This table lists the lattice parameter a and formation energy of 10 crystals with the Heusler structure that contain platinum, calculated with MACE-MPA-0 in MACE 0.3.16.

```
crystal  a (Å)  formation energy (eV/atom)
TiZn2Pt   6.18                      -0.490
TiHgPt2   6.51                      -0.410
LiGa2Pt   6.15                      -0.634
FePd2Pt   6.24                      -0.011
LiTiPt2   6.15                      -0.835
FeCoPt2   6.08                      -0.013
ZnCuPt2   6.09                      -0.356
LaTiPt2   6.88                      -0.675
Al2CoPt   5.94                      -0.758
LiSc2Pt   6.62                      -0.733
```

There is no clear connection between the lattice parameter a and the formation energy for these crystals. The highest formation energy in the table belongs to FePd2Pt, at -0.011 eV/atom, and the lowest formation energy belongs to LiTiPt2, at -0.835 eV/atom.